**Maximum atomic spin moment and gap between filled and empty levels for point defects in crystals that contain nitrogen**

The table below lists 13 point defects in crystals that contain nitrogen with their maximum atomic spin moment and gap between filled and empty levels. All values were calculated with PBEsol in CP2K 2026.2. All structures used here were first relaxed with PBE.

```
crystal    crystal structure                                      defect  max. spin moment of an atom (μB)  gap between filled and empty levels (eV)
Ge3Sn3N8                 P-6                Sn vacancy, cell of 27 atoms                              0.89                                     0.017
Si5GeN8                  I-4                   O-doped, cell of 28 atoms                              0.70                                     0.230
AlGaIn2N4                 Pm            N interstitial, cell of 33 atoms                              0.46                                     0.000
Ge3N4                  I-43d                 N vacancy, cell of 27 atoms                              0.19                                     0.000
Si3N4                 P6_3/m                Si vacancy, cell of 27 atoms                              0.98                                     0.000
TaNO                  P2_1/c                   C-doped, cell of 24 atoms                              0.43                                     0.000
Si3Ge3N8                  C2                  Al-doped, cell of 28 atoms                              0.12                                     0.000
YAl2InN4               P-42m                 Y vacancy, cell of 31 atoms                              0.65                                     0.273
Al5GaN6                   Cm            H interstitial, cell of 37 atoms                              0.59                                     0.000
SiGeSnN4                  Pm  Sn vacancy (site 1 of 2), cell of 27 atoms                              0.87                                     0.000
MgSiN2                Pna2_1                Mg vacancy, cell of 31 atoms                              0.47                                     0.000
Si2N2O                Cmc2_1                 N vacancy, cell of 39 atoms                              0.40                                     0.703
GaIn3N4                P-43m                Ga vacancy, cell of 31 atoms                              0.67                                     0.109
```

Knowing the gap between filled and empty levels of one of these crystals tells you little about its maximum atomic spin moment.